The distance to the site's neighbours and change in volume per atom in this table came from PBEsol calculations run in GPAW 26.7.0, one for each of the 6 point defects in crystals that contain silicon.

| crystal | crystal structure | defect | mean distance to neighbours (Å) | change in volume (%) |
|---|---|---|---|---|
| SiC | Amm2 | Ga-doped, +3% biaxial strain in the (001) plane, cell of 32 atoms | 2.112 | 0.838 |
| Si2GeN4 | Pm | 6.25% S | 2.191 | 4.878 |
| Si3Ge5 | R3m | Mn-doped, cell of 32 atoms | 2.393 | 0.191 |
| NiSi | P2_13 | 25% Ge | 2.447 | 3.285 |
| SiGe7 | C2/m | 3.57% Sb | 2.644 | 2.643 |
| PtSi | Pnma | 25% Ge | 2.656 | 2.101 |

Between change in volume per atom and distance to the site's neighbours we found no clear relation in this table. Of all the crystals, PtSi with 25% Ge had the largest distance to the site's neighbours, 2.656 Å, and Ga-doped SiC had the smallest distance to the site's neighbours, 2.112 Å.